The following table holds the bulk moduli of 7 crystals of space group Pm-3m. The values come from calculations in the unnamed plane-wave code with r2SCAN. The mean atomic mass requires no calculation. It is fixed by the formula.

\begin{tabular}{lrr}
\hline
crystal & bulk modulus (GPa) & mean atomic mass (u) \\
\hline
HfPt3 & 251 & 191 \\
Pt3Ga & 240 & 164 \\
Co3InN & 215 & 61 \\
CrIr3 & 315 & 157 \\
BeNi & 197 & 34 \\
IrGa & 244 & 131 \\
NiZn & 170 & 62 \\
\hline
\end{tabular}

- In most cases, a higher bulk modulus goes with a higher mean atomic mass.
- The tendency does not hold for Co3InN compared with NiZn. Although the bulk modulus of Co3InN is higher, at 215 GPa against 170 GPa, its mean atomic mass of 61 u is lower than the 62 u of NiZn.
- The bulk modulus is highest for CrIr3, at 315 GPa, and lowest for NiZn, at 170 GPa.